# Volumes per atom of crystals that contain aluminium

The values of volumes per atom shown here for 10 crystals that contain aluminium were obtained from calculations with LDA, run in the unnamed code. The mean atomic mass depends only on the formula of a crystal and is therefore not part of the calculated results.

```
crystal               mean atomic mass (u)  volume per atom (Å³)
AlN (P1)                                20                 10.21
TiAl2 (Cmmm)                            34                 15.12
Ga3AlN4 (Cm)                            37                 10.84
AlRh (CsCl type)                        65                 12.82
Al2O3 (Cmcm)                            20                  7.95
ScAl3N4 (P1)                            23                 10.93
GaAlN2 (Cm)                             31                 10.64
Al2Au (antifluorite)                    84                 17.61
GaAlN2 (P-4m2)                          31                 10.64
GaAl3N4 (P-43m)                         26                 10.43
```

As a rule, though not without exceptions, the volume per atom is larger for crystals whose mean atomic mass is higher. A departure from this pattern is seen for GaAlN2 (Cm) and ScAl3N4. Their mean atomic masses are 31 u and 23 u, so GaAlN2 (Cm) has the higher mean atomic mass, but the volumes per atom are 10.64 Å³ and 10.93 Å³, so the volume per atom of GaAlN2 (Cm) is smaller.

Of all the entries, Al2Au reaches the largest volume per atom and Al2O3 the smallest, with 17.61 Å³ and 7.95 Å³ respectively. Among the 6 crystals that contain nitrogen, the volume per atom averages 10.62 Å³. For the remaining crystals, the average is 13.38 Å³.